## Calculated maximum atomic spin moment and formation energy for crystals of four elements

This entry collects maximum atomic spin moment and formation energy of 15 crystals of four elements, each obtained with PBE+U in VASP 6.6.1.

| crystal | structure | max. spin moment of an atom (μB) | formation energy (eV/atom) |
|---|---|---|---|
| Na3CoNi4O8 | C2/m | 1.8 | -1.369 |
| Li3Ni4O4F3 | I4/mmm | 1.8 | -2.052 |
| La5CoOs3O16 | P-1 | 2.7 | -2.740 |
| CaNiBO4 | Ccc2 | 2.1 | -2.355 |
| Ca3Gd2In2Sb6 | Pbam | 6.9 | -0.760 |
| FeAg3P2O8 | C2/m | 4.4 | -1.808 |
| RbNb2CrO7 | Pmc2_1 | 3.0 | -2.681 |
| Ca2VOF6 | Cc | 1.0 | -3.635 |
| EuZrGeO5 | P-1 | 6.7 | -3.167 |
| RbTi3CrO8 | Cm | 2.9 | -3.133 |
| Zr2FeAuF11 | C2/m | 3.8 | -3.308 |
| Rb3K3NiO4 | P6_3mc | 1.8 | -1.223 |
| Ca3CrCoO6 | R-3c | 2.9 | -2.625 |
| ScMn3Bi4O12 | C2 | 3.9 | -2.049 |
| Ba3SrMn2O6 | Cc | 4.4 | -2.626 |

The table gives no sign of a systematic relation between formation energy and maximum atomic spin moment. The formation energy ranges from -3.635 eV/atom for Ca2VOF6 to -0.760 eV/atom for Ca3Gd2In2Sb6. The 4 crystals that contain nickel have a mean formation energy of -1.750 eV/atom, the others one of -2.594 eV/atom.